**Calculated ionisation energy, minimum direct gap and electron affinity of films that contain oxygen**

For 6 films that contain oxygen we ran HSEsol calculations in the unnamed plane-wave code. The table shows the resulting ionisation energy, minimum direct gap and electron affinity. The crystal structures had been relaxed with HSE06 before these calculations.

\begin{tabular}{lrrrrr}
\hline
crystal & crystal structure & film & ionisation energy (eV) & minimum direct gap (eV) & electron affinity (eV) \\
\hline
YTaO4(110) & C2/c & 9.5 Å & 6.29 & 5.3 & 1.0 \\
ScHfTaO6(100) & P4\_2nm & 4.8 Å & 8.88 & 5.6 & 3.3 \\
Sr2ScBiO6(11-20) & R-3 & 5.8 Å & 6.39 & 3.1 & 3.4 \\
ZrGe2O6(10-10) & P-31m & 12.7 Å & 8.30 & 4.6 & 3.7 \\
SnPb3O6(11-20) & R-3 & 11.9 Å & 5.83 & 1.9 & 3.9 \\
ZnGeO3(10-11) & R-3 & 12.4 Å & 8.23 & 3.5 & 4.7 \\
\hline
\end{tabular}

On the whole, a higher ionisation energy goes with a larger minimum direct gap in this table. Expect some exceptions. An example that breaks the pattern: ZnGeO3(10-11) (ionisation energy 8.23 eV, minimum direct gap 3.5 eV) and YTaO4(110) (ionisation energy 6.29 eV, minimum direct gap 5.3 eV). Although the ionisation energy of ZnGeO3(10-11) is higher, its minimum direct gap is smaller.